# Calculated change in volume per atom and maximum atomic spin moment of point defects in crystals that contain chromium

The table below gives the change in volume per atom and maximum atomic spin moment of 18 point defects in crystals that contain chromium, all calculated with PBE in the unnamed code.

| crystal | crystal structure | defect | change in volume (%) | max. spin moment of an atom (μB) |
|---|---|---|---|---|
| ZnCr2O4 | I4_1/amd | P-doped, cell of 28 atoms | 3.6 | 2.40 |
| HfTaCr4N6 | P3m1 | 25% Ru | 3.2 | 1.89 |
| ZnCr2S4 | spinel | Sb-doped, cell of 28 atoms | 2.0 | 2.72 |
| LiCrO2 | C2/m | F-doped, cell of 32 atoms | 1.5 | 2.51 |
| Ti3Cr2N5 | R-3m | 20% C | 1.4 | 2.18 |
| ZrHfCrN3 | P3m1 | Mo-doped, cell of 36 atoms | 1.0 | 2.02 |
| Cr3MoO8 | Pm | 12.5% N | 0.7 | 2.02 |
| CrN | I4/mmm | O-doped, cell of 32 atoms | 0.6 | 2.08 |
| LaCrSb3 | Pbcm | 25% V | 0.2 | 2.57 |
| CrWSi2Ge2 | Amm2 | Ni-doped, cell of 36 atoms | 0.0 | 0.20 |
| VCr2AlO6 | R3 | Si-doped, cell of 40 atoms | -0.1 | 2.48 |
| CrFeO3 | R-3 | Co-doped, cell of 40 atoms | -0.5 | 3.51 |
| CrNiTe2 | P-3m1 | 8.33% Sb | -0.5 | 2.96 |
| CrSb2 | Pnnm | Se-doped, cell of 24 atoms | -1.0 | 2.79 |
| CrNiAs | P-62m | P-doped, cell of 27 atoms | -1.5 | 2.77 |
| CrAgSe2 | R3m | Co-doped, +1% biaxial strain in the (0001) plane, cell of 28 atoms | -1.5 | 2.88 |
| NbCrW2P2 | P4mm | Mn-doped, cell of 24 atoms | -2.4 | 1.17 |
| Zr2CrB2 | P4/mbm | V-doped, cell of 30 atoms | -2.4 | 0.74 |

Averaged over the 4 crystals that contain nitrogen, the change in volume per atom is 1.6 %. For the others it is -0.1 %. The change in volume per atom and the maximum atomic spin moment seem to vary quite independently of each other in these crystals.